Effective electron mass and minimum direct gap for a set of crystals of three elements

This table contains effective electron mass and minimum direct gap of 11 crystals of three elements. The values come from WC calculations run in SIESTA. The crystal structures were relaxed with PBEsol beforehand.

| crystal | structure | electron mass (mₑ) | minimum direct gap (eV) |
|---|---|---|---|
| BaCa2As2 | Cmc2_1 | 0.324 | 0.93 |
| NbBiO4 | Pnna | 0.921 | 2.94 |
| Al4AsP3 | R3m | 0.322 | 2.09 |
| Sr2ZnH6 | I4/mmm | 0.384 | 2.57 |
| Si2Se3S | C2 | 0.510 | 2.52 |
| Si2N2O | Cmc2_1 | 0.508 | 5.09 |
| AlCuO2 | Pna2_1 | 0.555 | 0.68 |
| ZrPb3O5 | I4/mcm | 0.875 | 1.61 |
| ZnSiO3 | C2/m | 0.328 | 2.96 |
| MgSiO3 | C2/m | 0.383 | 4.50 |
| YNbO4 | P2/c | 1.905 | 3.66 |

The largest effective electron mass in the table belongs to YNbO4 (1.905 mₑ), the smallest to Al4AsP3 (0.322 mₑ). Effective electron mass and minimum direct gap show no consistent connection in these data.